The following table holds 12 crystals that contain tungsten together with their density of states near the Fermi level, volume per atom and formation energy, all calculated by me with r2SCAN+D3(BJ) in the unnamed plane-wave code.

\begin{tabular}{lrrrr}
\hline
crystal & structure & DOS within 0.2 eV of the Fermi level (states/eV per atom) & volume per atom (Å³) & formation energy (eV/atom) \\
\hline
ReWS4 & P-6m2 & 0.57 & 18.0 & -0.70 \\
TaWAs2Cl2 & P-6m2 & 0.54 & 18.9 & -0.10 \\
PtWTe2S2 & P-6m2 & 0.51 & 22.0 & 0.03 \\
PtWTe2Se2 & P3m1 & 0.47 & 23.4 & -0.12 \\
NbWSe2S2 & Cm & 0.44 & 19.7 & -0.96 \\
TaWSe4 & P-6m2 & 0.39 & 21.3 & -0.76 \\
NaTiWO4 & P3m1 & 0.33 & 10.7 & -2.29 \\
TaWMoS6 & Cm & 0.28 & 18.3 & -1.11 \\
Al5W & R32 & 0.24 & 14.9 & -0.18 \\
AgWO3 & cubic perovskite & 0.22 & 11.8 & -1.62 \\
KWO3 & cubic perovskite & 0.20 & 12.0 & -2.37 \\
NaWO3 & cubic perovskite & 0.20 & 11.6 & -2.31 \\
\hline
\end{tabular}

Crystals with a larger volume per atom mostly have a higher formation energy as well. The tendency does not hold for NbWSe2S2 and Al5W: although the volume per atom of NbWSe2S2 (19.7 Å³) is larger than that of Al5W (14.9 Å³), the formation energy of NbWSe2S2 (-0.96 eV/atom) is lower than that of Al5W (-0.18 eV/atom).